# Table of band gap, mean nearest-neighbour distance and electron affinity for films that contain silicon

We now look at 6 films that contain silicon. Their band gap, mean nearest-neighbour distance and electron affinity, as given below, come from r2SCAN calculations carried out in the unnamed plane-wave code.

```
crystal         crystal structure    film  band gap (eV)  mean nearest-neighbour distance (Å)  electron affinity (eV)
LiSiNO(100)                Pca2_1   5.2 Å           4.03                                 1.68                   2.014
SiO2(100)                  rutile  10.6 Å           5.62                                 1.73                   3.385
MgSiN2(11-20)                P3m1   6.2 Å           2.31                                 1.76                   2.785
SnSiO4(010)                  Cmmm   9.6 Å           2.03                                 1.84                   5.227
Si6GeC(11-20)                 R3m   3.7 Å           0.68                                 2.10                   4.479
CdAg2SiS4(100)              I-42m  13.8 Å           1.08                                 2.26                   5.167
```

The largest band gap in the table belongs to SiO2(100) (5.62 eV). The smallest band gap belongs to Si6GeC(11-20) (0.68 eV). There is a general tendency for the band gap to be smaller in crystals whose mean nearest-neighbour distance is larger. An exception appears with SiO2(100) and LiSiNO(100). The band gap of SiO2(100) is larger (5.62 eV, against 4.03 eV for LiSiNO(100)), even though SiO2(100) has the larger mean nearest-neighbour distance (1.73 Å, against 1.68 Å). The 3 crystals that contain oxygen have a mean band gap of 3.89 eV, while the others have a mean of 1.36 eV.